# The elastic constant C11 and shear modulus of crystals of space group P4mm

Here are 10 crystals of space group P4mm, each with its elastic constant C11 and shear modulus as calculated by PBE. The calculations were run in the unnamed code.

\begin{tabular}{lrr}
\hline
crystal & C11 (GPa) & shear modulus (GPa) \\
\hline
Hf2Si2PBr & 210.6 & 56.5 \\
Cs2Rb2BrCl3 & 23.5 & 6.8 \\
LaB5C & 455.1 & 131.5 \\
La2SbBrF2 & 92.8 & 19.1 \\
Nb2CrWN2 & 533.3 & 166.8 \\
Hf2Si2PCl & 213.9 & 76.5 \\
Ba2TiPbO6 & 228.2 & 63.5 \\
Hf2Si2PI & 198.6 & 44.8 \\
HfTiPb2O6 & 235.2 & 40.5 \\
WTeO6 & 346.9 & 112.4 \\
\hline
\end{tabular}

The elastic constant C11 and the shear modulus are broadly linked, in that crystals with a higher elastic constant C11 mostly show a higher shear modulus. One exception is HfTiPb2O6. Its elastic constant C11 of 235.2 GPa is higher than the 210.6 GPa of Hf2Si2PBr, but its shear modulus, at 40.5 GPa, is lower than that of Hf2Si2PBr, at 56.5 GPa. If we separate the 3 crystals that contain bromine from the rest, the mean elastic constant C11 comes to 109.0 GPa for that group and 315.9 GPa for the others.